**Lattice parameter b and minimum optical phonon frequency across a set of crystals of space group Pnma**

The table below lists the calculated lattice parameter b and minimum optical phonon frequency of 9 crystals of space group Pnma, obtained with r2SCAN+rVV10 in the unnamed code.

| crystal | b (Å) | min. optical phonon at Γ (cm⁻¹) |
|---|---|---|
| AsPO4 | 5.04 | 61 |
| SnTe | 4.42 | 21 |
| SnSe | 4.12 | 34 |
| Sb2Se3 | 3.99 | 18 |
| HfPdSi | 3.86 | 100 |
| TiPtSi | 3.78 | 78 |
| Sc2Se3 | 3.77 | 60 |
| As2Se3 | 3.71 | 11 |
| GeS | 3.60 | 44 |

Of all entries, HfPdSi shows the highest minimum optical phonon frequency, 100 cm⁻¹, and As2Se3 the lowest, 11 cm⁻¹. Within this table, the minimum optical phonon frequency and the lattice parameter b show no clear relation to each other. The mean minimum optical phonon frequency is 31 cm⁻¹ among the 4 crystals that contain selenium and 61 cm⁻¹ among the rest.